### Crystals that contain hydrogen: band gap, maximum zone-centre phonon frequency without LO shift and density

The table below lists band gap, maximum zone-centre phonon frequency without LO shift and density for 11 crystals that contain hydrogen. All values are calculated, using PBEsol in GPAW.

| crystal | band gap (eV) | max. phonon at Γ, no LO shift (cm⁻¹) | density (g/cm³) |
|---|---|---|---|
| NaAlH4 (I4_1/a) | 4.336 | 1749 | 1.38 |
| Na4H3F (P4/mmm) | 3.803 | 895 | 1.78 |
| NaLi3H4 (Pmmm) | 3.126 | 1135 | 1.05 |
| CsKMnH6 (F-43m) | 2.354 | 1698 | 2.53 |
| LaAlH6 (R-3m) | 2.334 | 1629 | 3.83 |
| MgZnH2F2 (Cmmm) | 0.850 | 1471 | 3.44 |
| VH (rock salt) | 0.000 | 1041 | 5.76 |
| NiH (rock salt) | 0.000 | 612 | 8.00 |
| ScCrH2 (Pmmm) | 0.000 | 1466 | 4.11 |
| KCuH3 (cubic perovskite) | 0.000 | 1016 | 3.56 |
| LiPbH3 (cubic perovskite) | 0.000 | 1110 | 6.89 |

NaLi3H4 has the lowest density here, 1.05 g/cm³. At the other end is NiH, with 8.00 g/cm³. Density and band gap tend to go opposite ways. Where the density is higher, the band gap is usually smaller. The trend breaks for NaAlH4 and NaLi3H4. Their densities are 1.38 g/cm³ and 1.05 g/cm³, their band gaps 4.336 eV and 3.126 eV. So NaAlH4 has the higher density but a larger band gap. The 3 crystals that contain sodium have a mean density of 1.40 g/cm³. The others average 4.76 g/cm³.

Keep in mind that PBEsol tends to give smaller band gaps than measurements do.